For 8 crystals of space group P2_1/c I calculated the shear modulus, lattice parameter a and formation energy with r2SCAN, using the unnamed code, and collected the results in the table below.

```
crystal	shear modulus (GPa)	a (Å)	formation energy (eV/atom)
HgP4	21.9	5.51	0.0144
CdP4	32.4	5.29	-0.1425
HfSe2	38.3	6.39	-1.3949
ZnP4	40.7	5.03	-0.1489
La2YScO6	72.9	5.78	-3.7931
ZrO2	91.9	5.15	-3.7473
HfO2	103.5	5.11	-3.8021
HfGeO4	119.7	5.50	-2.7118
```

On the whole, formation energy and shear modulus move in opposite directions here. Where the formation energy is higher, the shear modulus is usually lower. Compare HfGeO4 with La2YScO6. Although HfGeO4 has the higher formation energy, −2.7118 eV/atom against −3.7931 eV/atom, its shear modulus of 119.7 GPa is higher than that of La2YScO6, 72.9 GPa.

Among the 4 crystals that contain oxygen, the mean shear modulus is 97.0 GPa. The remaining crystals give 33.3 GPa. In this set, HfGeO4 has the highest shear modulus, 119.7 GPa, and HgP4 the lowest, 21.9 GPa. A clean example is ZnP4 40.7 GPa, CdP4 32.4 GPa, HgP4 21.9 GPa: one element runs down its group and the shear modulus decreases steadily.